### Density of states near the Fermi level and Fermi velocity for a set of crystals of space group P3m1 that contain carbon

The table below lists the density of states near the Fermi level and Fermi velocity of 7 crystals of space group P3m1 that contain carbon, calculated with SCAN in VASP 6.6.1. The crystal structures were relaxed beforehand with PBE, a different method from the one used for these values. No calculation was needed for the mean atomic mass, which is given by the formula.

\begin{tabular}{lrrr}
\hline
crystal & DOS within 0.2 eV of the Fermi level (states/eV per atom) & mean Fermi velocity (×10⁵ m/s) & mean atomic mass (u) \\
\hline
WSnC2 & 0.2 & 5.541 & 82 \\
WGeC2 & 0.2 & 5.488 & 70 \\
MoSnPbC & 0.6 & 4.903 & 108 \\
WSiC2 & 0.3 & 4.768 & 59 \\
ZrMoCN & 0.7 & 3.182 & 53 \\
TaWCN & 0.3 & 3.046 & 98 \\
TaWPC & 0.9 & 2.689 & 102 \\
\hline
\end{tabular}

In most cases, the crystal with the higher Fermi velocity has the lower density of states near the Fermi level. Compare MoSnPbC and TaWCN: MoSnPbC has a higher Fermi velocity, 4.903 ×10⁵ m/s against 3.046 ×10⁵ m/s, and still its density of states near the Fermi level of 0.6 states/eV per atom is higher than the 0.3 states/eV per atom of TaWCN.